For 10 point defects in crystals that contain tellurium, this entry gives distance to the site's neighbours and change in volume per atom as obtained from PET-OMAD-S calculations in UPET.

| crystal | crystal structure | defect | mean distance to neighbours (Å) | change in volume (%) |
|---|---|---|---|---|
| RhTe2 | Pa-3 | P-doped, cell of 24 atoms | 2.511 | -2.191 |
| CdPbTeSe | R3m | 25% Cl | 3.078 | -1.250 |
| Cd3Hg2Te5 | R3m | 16.7% Ga | 2.709 | -0.679 |
| Cd6TeSeS4 | P3m1 | Ga-doped, cell of 36 atoms | 2.346 | -0.573 |
| SnPbTeSe | R3m | Br-doped, cell of 28 atoms | 3.253 | 0.323 |
| CdTe | zinc blende | In-doped, cell of 32 atoms | 2.825 | 0.538 |
| BiSb3Te5Se | P1 | Br-doped, cell of 30 atoms | 3.208 | 0.550 |
| ZnTe | I-4m2 | 12.5% I, −1.2% biaxial strain in the (001) plane | 2.841 | 1.731 |
| GaIn2Te2Se | P3m1 | 25% Pb | 3.196 | 2.172 |
| Ba3Zn3P2TeO14 | P321 | Bi-doped, cell of 46 atoms | 1.997 | 3.216 |

In this set the distance to the site's neighbours is largest for Br-doped SnPbTeSe (3.253 Å) and smallest for Bi-doped Ba3Zn3P2TeO14 (1.997 Å). Sorting the table by change in volume per atom does not bring the distances to the site's neighbours into any clear order. A mean distance to the site's neighbours of 3.016 Å holds for the 5 crystals that contain selenium. For the remaining crystals it is 2.577 Å.